Below you'll find the bulk modulus, transverse speed of sound and lattice parameter a of 6 crystals of space group P-43m that contain nitrogen. Everything was calculated in VASP 6.6.1 at the PBE level.

| crystal | bulk modulus (GPa) | transverse speed of sound (km/s) | a (Å) |
|---|---|---|---|
| In4PN3 | 98 | 2.64 | 5.28 |
| Mg4HfN4 | 131 | 4.02 | 4.92 |
| In4P3N | 69 | 2.55 | 5.73 |
| Mg4TiN4 | 127 | 5.15 | 4.84 |
| B4PN3 | 278 | 8.95 | 3.90 |
| In4AsN3 | 92 | 2.44 | 5.33 |

Crystals with a higher bulk modulus mostly have a smaller lattice parameter a. One exception is Mg4HfN4 against Mg4TiN4: Mg4HfN4 has the higher bulk modulus (131 GPa versus 127 GPa), but its lattice parameter a is larger, 4.92 Å versus 4.84 Å. The highest bulk modulus in the table belongs to B4PN3, at 278 GPa, and the lowest to In4P3N, at 69 GPa.